Table of volume per atom, density and formation energy for crystals of two elements

PET-OMAD-S calculations in UPET supply the volume per atom, density and formation energy for the 9 crystals of two elements of this table. The mean atomic mass is not a calculated result but follows from the formula.

\begin{tabular}{lrrrrr}
\hline
crystal & structure & volume per atom (Å³) & density (g/cm³) & mean atomic mass (u) & formation energy (eV/atom) \\
\hline
LiN3 & R-3m & 10.82 & 1.9 & 12.2 & -0.259 \\
ZnAl4 & Ccce & 17.48 & 3.3 & 34.7 & 0.115 \\
In2S3 & R-3c & 21.98 & 4.9 & 65.2 & -0.576 \\
PdSi & CsCl type & 13.86 & 8.1 & 67.3 & -0.352 \\
Sr3Ca & P6\_3/mmc & 48.96 & 2.6 & 75.7 & 0.013 \\
Nb3As & Pm-3n & 16.51 & 8.9 & 88.4 & -0.385 \\
PdGe & zinc blende & 21.30 & 7.0 & 89.5 & 0.069 \\
In2Se3 & P6\_1 & 28.63 & 5.4 & 93.3 & -0.489 \\
Ag3Sb & Pmmn & 18.62 & 9.9 & 111.3 & 0.021 \\
\hline
\end{tabular}

The highest density is found for Ag3Sb and the lowest for LiN3, with 9.9 g/cm³ and 1.9 g/cm³. As a rule, the mean atomic mass is higher where the density is higher, with some exceptions. In2S3 has a higher density than Sr3Ca (4.9 g/cm³ against 2.6 g/cm³). Its mean atomic mass, at 65.2 u, is nevertheless lower than the 75.7 u of Sr3Ca. Despite heavier atoms, Sr3Ca has the lower density of the two. Its atoms take up more room, 48.96 Å³ per atom compared with 21.98 Å³ for In2S3, and density is mean atomic mass over volume per atom.